The table lists the maximum atomic spin moment and outward shift of the neighbours of 18 cobalt vacancies, calculated with PBE in VASP 6.6.1.

| crystal | crystal structure | defect | max. spin moment of an atom (μB) | mean outward shift of neighbours (Å) |
|---|---|---|---|---|
| MnCo2Ge | Heusler | Co vacancy, cell of 31 atoms | 3.15 | -0.09 |
| CoIr | R-3m | Co vacancy, −1.5% biaxial strain in the (0001) plane, cell of 31 atoms | 1.54 | -0.01 |
| CoRh | R-3m | Co vacancy, cell of 31 atoms | 1.93 | -0.01 |
| Al2CoRh | P4/mmm | Co vacancy, cell of 31 atoms | 0.06 | -0.06 |
| BeCo | CsCl type | Co vacancy, cell of 31 atoms | 1.13 | -0.03 |
| Co2Ir | Immm | Co vacancy, +4.5% biaxial strain in the (010) plane, cell of 23 atoms | 1.56 | -0.02 |
| NaCoO2 | R-3m | Co vacancy, cell of 27 atoms | 0.35 | 0.22 |
| Al3FeCo4 | Im-3m | Co vacancy, cell of 31 atoms | 2.65 | -0.07 |
| CoO | R-3m | Co vacancy, cell of 27 atoms | 2.38 | 0.15 |
| Al2CoNi | Imm2 | Co vacancy (site 3 of 3), cell of 23 atoms | 0.49 | -0.05 |
| Al5Co4Ni | P4/m | Co vacancy, cell of 29 atoms | 0.12 | -0.08 |
| TiCo6Mo | P-6m2 | Co vacancy (site 1 of 2), cell of 23 atoms | 0.53 | -0.02 |
| CaCo2As2 | I4/mmm | Co vacancy, cell of 24 atoms | 0.70 | -0.14 |
| Co2SiO4 | spinel | Co vacancy, cell of 27 atoms | 2.78 | 0.07 |
| Al3Co2Ni | P-3m1 | Co vacancy, cell of 35 atoms | 0.61 | -0.06 |
| HfCo2 | cubic Laves | Co vacancy, cell of 23 atoms | 0.78 | -0.03 |
| LuYCo4 | F-43m | Co vacancy, cell of 23 atoms | 1.11 | 0.03 |
| CoSn2 | I4/mcm | Co vacancy, cell of 23 atoms | 0.34 | 0.01 |

Within this set, the maximum atomic spin moment gives no useful indication of the outward shift of the neighbours. Within the table, the 3 crystals that contain oxygen show a mean outward shift of the neighbours of 0.15 Å, compared with -0.04 Å for those that do not.